Results for point defects in crystals that contain oxygen: distance to the site's neighbours, change in volume per atom and maximum gap near the Fermi level

We calculated the distance to the site's neighbours, change in volume per atom and maximum gap near the Fermi level of 8 point defects in crystals that contain oxygen with r2SCAN+D4. The runs were done in the unnamed plane-wave code. The table below collects the results.

```
crystal  crystal structure                      defect  mean distance to neighbours (Å)  change in volume (%)  max. gap near the Fermi level (eV)
NaHO                P2_1/m  Sr-doped, cell of 48 atoms                            2.658                  8.70                               3.213
Li2O          antifluorite  Hg-doped, cell of 48 atoms                            2.351                  6.56                               2.284
BiSeO               I4/mmm  As-doped, cell of 30 atoms                            2.315                  0.12                               0.330
Bi2SeO2             I4/mmm                      25% In                            2.222                  1.02                               1.430
MgO              rock salt   F-doped, cell of 32 atoms                            2.211                  3.51                               5.175
Ag2O3                 Fdd2                      25% In                            2.193                 -0.17                               0.630
LiO               P6_3/mmc  Mg-doped, cell of 32 atoms                            1.999                  2.69                               1.421
SiO2              P4_12_12   C-doped, cell of 48 atoms                            1.390                 -4.91                               6.391
```

In most cases, the crystals with a larger change in volume per atom also have a larger distance to the site's neighbours. An exception appears for F-doped MgO and As-doped BiSeO. Their changes in volume per atom are 3.51 % and 0.12 %, so the change in volume per atom of F-doped MgO is larger. Their distances to the site's neighbours are 2.211 Å and 2.315 Å, so the distance to the site's neighbours of F-doped MgO is smaller. At 2.658 Å, Sr-doped NaHO shows the largest distance to the site's neighbours of the set. C-doped SiO2 shows the smallest, with 1.390 Å.